For 10 crystals that contain tin, the electron–phonon coupling constant and basal-plane Drude plasma energy were computed with PBEsol using the unnamed code, and the results are collected in the following table. Unlike the other columns, the mean atomic mass is obtained directly from the composition.

| crystal | electron–phonon coupling λ | basal-plane Drude plasma energy (eV) | mean atomic mass (u) |
|---|---|---|---|
| Ag2AuSn (P-6m2) | 0.52 | 8.65 | 133 |
| InCu2Sn (P-6m2) | 0.33 | 8.34 | 90 |
| PtSn (NiAs type) | 0.35 | 7.95 | 157 |
| Cu3Sn (I4/mmm) | 0.26 | 7.79 | 77 |
| InNiAuSn (P3m1) | 0.38 | 7.72 | 122 |
| CuAuPdSn2 (P3m1) | 0.65 | 6.50 | 121 |
| MgAuSn (P6_3mc) | 0.43 | 6.28 | 113 |
| In2Au2SnSb (P-4m2) | 0.62 | 5.99 | 144 |
| Au2Sn (I4/mcm) | 0.70 | 5.48 | 171 |
| CoSn2 (I4/mcm) | 0.24 | 4.89 | 99 |

The electron–phonon coupling constants range from 0.24 for CoSn2 to 0.70 for Au2Sn. A broad positive relation between mean atomic mass and electron–phonon coupling constant is observed: a higher mean atomic mass mostly goes with a larger electron–phonon coupling constant.

A counterexample is PtSn, whose mean atomic mass (157 u) is higher than that of CuAuPdSn2 (121 u) but whose electron–phonon coupling constant (0.35) is smaller than the value for CuAuPdSn2 (0.65). The mean electron–phonon coupling constant is 0.55 among the 6 crystals that contain gold and 0.29 among those that do not.